# Crystals of space group R3m: mean nearest-neighbour distance and formation energy

Each row gives the mean nearest-neighbour distance and formation energy of one of 11 crystals of space group R3m, as calculated with rev-vdW-DF2 in VASP.

```
crystal     mean nearest-neighbour distance (Å)  formation energy (eV/atom)
SnPbI2Br2                                 3.103                     -0.9766
PdIBr                                     2.717                     -0.4059
Zn3HgTe4                                  2.678                     -0.3177
BiSbTe3                                   3.087                     -0.1754
Al4SnC2                                   2.159                      0.0370
SnPbAsP                                   2.649                      0.1225
Si3GeSn2C4                                2.024                      0.2438
TaSiSnC                                   2.159                      0.3877
InB4Sb5                                   2.350                      0.3958
MoGeSnC                                   2.238                      0.5500
GePb6C7                                   2.039                      1.2076
```

The largest mean nearest-neighbour distance in the table belongs to SnPbI2Br2 (3.103 Å), the smallest to Si3GeSn2C4 (2.024 Å). Formation energy and mean nearest-neighbour distance tend to move in opposite directions in this table. MoGeSnC goes against this: its formation energy is higher than that of Si3GeSn2C4 (0.5500 eV/atom against 0.2438 eV/atom), yet its mean nearest-neighbour distance is larger (2.238 Å against 2.024 Å).

Caution: not every crystal here is known to be makeable, and some exist only on paper.